## A table of Poisson's ratio, Young's modulus, mean nearest-neighbour distance and bulk modulus for crystals that contain silicon

I ran SevenNet-l3i5 calculations in SevenNet for 10 crystals that contain silicon, and the table below gives the Poisson's ratio, Young's modulus, mean nearest-neighbour distance and bulk modulus that came out of them.

```
crystal                Poisson's ratio  Young's modulus (GPa)  mean nearest-neighbour distance (Å)  bulk modulus (GPa)
Mg2ZnSiO5 (Cmme)                0.3058                    166                               1.8158               142.5
ZrSi4C5 (I-4)                   0.2951                    230                               1.9160               187.1
TaSi2C3 (Imm2)                  0.3232                    186                               1.9345               175.7
CuSi2P3 (Imm2)                  0.3109                    100                               2.2429                88.1
CoNi2IrSi8 (P2/m)               0.4223                     70                               2.3321               150.8
NiPt3Si3Ge (Pm)                 0.3928                     94                               2.4058               146.1
Zn4SiGe3As8 (C2)                0.3490                     53                               2.4280                58.3
TaNbIr4Mo2Si4 (Pm)              0.3759                    168                               2.4702               225.4
RuMoSi (half-Heusler)           0.4480                     64                               2.5023               205.4
ZrTiSi2 (Pmc2_1)                0.2741                    194                               2.5559               142.9
```

The Young's modulus tends to move opposite to the Poisson's ratio, in the sense that crystals whose Poisson's ratio is higher mostly have a lower Young's modulus. TaSi2C3 and Mg2ZnSiO5 go against the trend. With a Poisson's ratio of 0.3232, TaSi2C3 lies above Mg2ZnSiO5 at 0.3058, while its Young's modulus is higher, at 186 GPa against 166 GPa. The highest Poisson's ratio belongs to RuMoSi and the lowest Poisson's ratio belongs to ZrTiSi2, with values of 0.4480 and 0.2741.